Distance to the site's neighbours and change in volume per atom of point defects in crystals that contain selenium

For 7 point defects in crystals that contain selenium I computed the distance to the site's neighbours and change in volume per atom with PBE+D3(BJ). The calculations were carried out in GPAW, and the table summarizes the results.

| crystal | crystal structure | defect | mean distance to neighbours (Å) | change in volume (%) |
|---|---|---|---|---|
| Ga6In2Te3Se5 | P3m1 | 5.56% Sn | 2.82 | 0.85 |
| VSbSe4 | P-6m2 | Ti-doped, cell of 24 atoms | 2.58 | 0.75 |
| Ta2W2Te3Se5 | P3m1 | As-doped, cell of 36 atoms | 2.59 | -0.25 |
| Nb4Se5S3 | P3m1 | As-doped, cell of 36 atoms | 2.61 | -0.94 |
| BiSe | P-3m1 | 16.7% Pb | 3.07 | -0.96 |
| TaMoSe3S | P3m1 | 8.33% P | 2.46 | -1.08 |
| Bi2TeSe2 | R-3m | 25% As | 3.07 | -2.92 |

Knowing the distance to the site's neighbours of a crystal here gives no clear indication of its change in volume per atom. In this set, the change in volume per atom is largest for Ga6In2Te3Se5 with 5.56% Sn and smallest for Bi2TeSe2 with 25% As, at 0.85 % and -2.92 % respectively.